## Films with (001) faces: surface energy, mean nearest-neighbour distance, density of states near the Fermi level and maximum atomic spin moment

Calculated here with PBE in VASP 6.6.1: surface energy, mean nearest-neighbour distance, density of states near the Fermi level and maximum atomic spin moment of 10 films with (001) faces, one row per crystal.

| crystal | crystal structure | film | surface energy (J/m²) | mean nearest-neighbour distance (Å) | DOS within 0.2 eV of the Fermi level (states/eV per atom) | max. spin moment of an atom (μB) |
|---|---|---|---|---|---|---|
| FeB(001) | Cmcm | 10.3 Å | 3.040 | 1.9477 | 0.77 | 1.78 |
| Fe2Co(001) | Fmmm | 6.0 Å | 2.491 | 2.4260 | 1.00 | 2.71 |
| Fe(001) | bcc | 7.1 Å | 2.476 | 2.4418 | 1.07 | 2.93 |
| Co(001) | Fd-3m | 4.3 Å | 2.410 | 2.2841 | 1.41 | 1.83 |
| Fe2Co3(001) | I4/mmm | 21.3 Å | 2.343 | 2.4187 | 0.68 | 2.71 |
| Ni(001) | fcc | 14.1 Å | 2.214 | 2.4642 | 1.73 | 0.72 |
| Nb2MnSi6(001) | C222 | 19.6 Å | 1.941 | 2.5084 | 0.42 | 1.00 |
| Ti3Al2Cu(001) | P2/m | 20.4 Å | 1.744 | 2.6901 | 0.98 | 0.66 |
| NiPd(001) | Pmmn | 16.2 Å | 1.571 | 2.5399 | 1.69 | 0.88 |
| VO2(001) | rutile | 4.3 Å | 1.410 | 1.8122 | 0.35 | 0.83 |

On the whole, surface energy and maximum atomic spin moment rise together. Where the surface energy is higher, the maximum atomic spin moment is mostly larger too. Not every pair follows the tendency. The surface energy of FeB(001) is higher than that of Fe2Co3(001) (3.040 J/m² versus 2.343 J/m²), while its maximum atomic spin moment of 1.78 μB is smaller than the 2.71 μB of Fe2Co3(001). One more exception: Ni(001) has a higher surface energy than NiPd(001) (2.214 J/m² against 1.571 J/m²), and yet its maximum atomic spin moment of 0.72 μB is smaller than NiPd(001)'s 0.88 μB. Fe(001) has the largest maximum atomic spin moment of the set, 2.93 μB, while the smallest maximum atomic spin moment is that of Ti3Al2Cu(001), 0.66 μB.